**Elastic constant C13, Young's modulus and effective hole mass of crystals that contain zinc**

For 14 crystals that contain zinc, the table gives the elastic constant C13, Young's modulus and effective hole mass. The calculations used r2SCAN as implemented in the unnamed plane-wave code.

```
crystal,C13 (GPa),Young's modulus (GPa),hole mass (mₑ)
Zn2HgTe3 (P6_3mc),26.66,51.8,0.180
MgZnCdTe3 (P3m1),26.91,43.0,0.286
ZnBeTeSe (P3m1),28.71,89.1,0.355
Zn3CdTe3Se (P3m1),28.84,55.4,0.307
ZnAlGaSe4 (I-4),34.74,68.0,0.404
ZnCd5Se3S3 (P3m1),40.48,47.8,0.380
ZnS (R3m),44.97,92.4,0.439
ZnAl2SiAs4 (I-42m),55.87,115.7,0.259
Zn2SiSnP4 (I-4),60.62,125.0,0.256
CaZnO2 (P-6m2),70.98,97.4,1.141
MgZn3C4N8 (R-3m),77.17,89.4,0.690
ZrZnN2 (P3m1),94.02,231.5,0.479
MgZnO2 (P3m1),102.08,124.8,1.280
Mg2ZnCdO4 (P4/mmm),116.25,219.3,0.676
```

MgZnO2 has the largest effective hole mass, at 1.280 mₑ, and Zn2HgTe3 the smallest, at 0.180 mₑ. In general, a higher elastic constant C13 goes with a larger effective hole mass, with some exceptions. For Zn2SiSnP4 and ZnBeTeSe the order is not as expected. Zn2SiSnP4 has a higher elastic constant C13 (60.62 GPa against 28.71 GPa) and a smaller effective hole mass (0.256 mₑ against 0.355 mₑ). Averaged over the 3 crystals that contain oxygen, the effective hole mass is 1.032 mₑ. The other crystals average 0.367 mₑ.